Calculated values of elastic constant C12, formation energy and elastic constant C11: crystals of three elements

Calculated elastic constant C12, formation energy and elastic constant C11 are given below for 7 crystals of three elements. All values were obtained with PBEsol using CP2K.

| crystal | C12 (GPa) | formation energy (eV/atom) | C11 (GPa) |
|---|---|---|---|
| ZnCuP (half-Heusler) | 96.8 | -0.084 | 136.80 |
| AgPN2 (I-42d) | 129.9 | -0.156 | 296.33 |
| NiRuSi (half-Heusler) | 204.4 | 0.048 | 223.41 |
| VCoSn (half-Heusler) | 98.6 | -0.030 | 272.44 |
| LiCo2Sn (Heusler) | 108.0 | 0.172 | 183.35 |
| CaIr2As2 (I4/mmm) | 105.7 | -0.445 | 196.60 |
| InBiN2 (P4/mmm) | 100.9 | 0.538 | 230.04 |

Within this set, the elastic constant C11 and the formation energy vary largely independently of each other. The formation energy is highest for InBiN2, at 0.538 eV/atom, and lowest for CaIr2As2, at -0.445 eV/atom.